**Net spin moment per atom and band gap on the k-point mesh of crystals of space group Cmcm**

In this exercise we look at 9 crystals of space group Cmcm. Their net spin moment per atom and band gap on the k-point mesh were calculated with PBE+U, using VASP 6.6.1, and are listed in the table. A gap below 0.1 eV counts as zero. One column is not a calculated result: the mean atomic mass, which is fixed by the formula.

| crystal | net moment per atom (μB) | mean atomic mass (u) | gap on the k-point mesh (eV) |
|---|---|---|---|
| EuIr3Pb6 | 0.000 | 197 | 0.0 |
| SrEu2In4Sn | 1.790 | 121 | 0.0 |
| EuFe6Sn6 | 0.465 | 92 | 0.0 |
| Sr3CrRu2O9 | 0.000 | 44 | 0.0 |
| RbZrMnF7 | 0.500 | 36 | 4.6 |
| ZrCr2O5 | 0.750 | 34 | 2.0 |
| RbLiMnO3 | 0.000 | 33 | 1.0 |
| Ca3FeF8 | 0.333 | 27 | 4.0 |
| KLi2FeO3 | 0.000 | 22 | 3.1 |

Sorting by net spin moment per atom does not bring the mean atomic mass into any recognisable order for this set.